## Computed minimum direct gap and lattice parameter a of crystals of space group P6_3mc that contain sulfur

For 9 crystals of space group P6_3mc that contain sulfur, minimum direct gap and lattice parameter a were calculated with r2SCAN+D3(BJ)-ATM in the unnamed code and are given in the table.

<table>
<tr><th>crystal</th><th>minimum direct gap (eV)</th><th>a (Å)</th></tr>
<tr><td>MgS</td><td>4.21</td><td>3.998</td></tr>
<tr><td>ZnIn2S4</td><td>0.54</td><td>3.877</td></tr>
<tr><td>GaS</td><td>2.27</td><td>3.582</td></tr>
<tr><td>MoSeS</td><td>1.62</td><td>3.239</td></tr>
<tr><td>ZnS</td><td>2.77</td><td>3.796</td></tr>
<tr><td>WSeS</td><td>1.76</td><td>3.235</td></tr>
<tr><td>InS</td><td>1.26</td><td>3.876</td></tr>
<tr><td>SnS2</td><td>1.90</td><td>3.662</td></tr>
<tr><td>AlS</td><td>2.78</td><td>3.561</td></tr>
</table>

At the top of the range in lattice parameter a stood MgS with 3.998 Å, and at the bottom WSeS with 3.235 Å. The data gave no sign of a clear link between minimum direct gap and lattice parameter a. With one element moving down its group, as in AlS 3.561 Å, GaS 3.582 Å, InS 3.876 Å, the lattice parameter a rose every time.